# Calculated minimum direct gaps for crystals that contain gallium

The table lists 16 crystals that contain gallium together with their minimum direct gaps, as calculated with HSE06@PBE in GPAW 26.7.0. For the geometry, we relied on structures relaxed earlier with PBEsol. The mean atomic mass needs no calculation, since the formula fixes it.

```
crystal      structure  minimum direct gap (eV)  mean atomic mass (u)
Ga4SbAs2P        P-42m                    0.828                    73
AlGa2InAs4          Pm                    1.283                    73
AlGa2As3         I-4m2                    1.625                    65
Al4Ga2As5P        P3m1                    1.804                    54
Al3Ga2P4N           Cm                    1.976                    36
Al2GaAs3         I-4m2                    2.007                    58
Al5GaAs6          Pmm2                    2.068                    55
GaBP2              R3m                    2.103                    36
Ga3AsP2           P3m1                    2.105                    58
Al3Ga2As2P3         Cm                    2.465                    46
LiGaC         P6_3/mmc                    2.485                    30
AlGaInN3            Cc                    2.886                    42
AlGa7N8          P-4m2                    3.251                    39
Y2GaInO6         P-6m2                    4.201                    46
Mg4Ga2O7      P6_3/mmc                    4.333                    27
Al2GaBN4            Cm                    4.768                    24
```

On the whole, the minimum direct gap goes down as the mean atomic mass goes up, although some crystals may not fit the trend. Ga3AsP2 and Al3Ga2P4N go against this. The mean atomic mass of Ga3AsP2 is higher (58 u versus 36 u), but its minimum direct gap, 2.105 eV, is larger than the 1.976 eV of Al3Ga2P4N. Keep in mind that these results say nothing about whether every crystal here can actually be made. Some exist only on paper.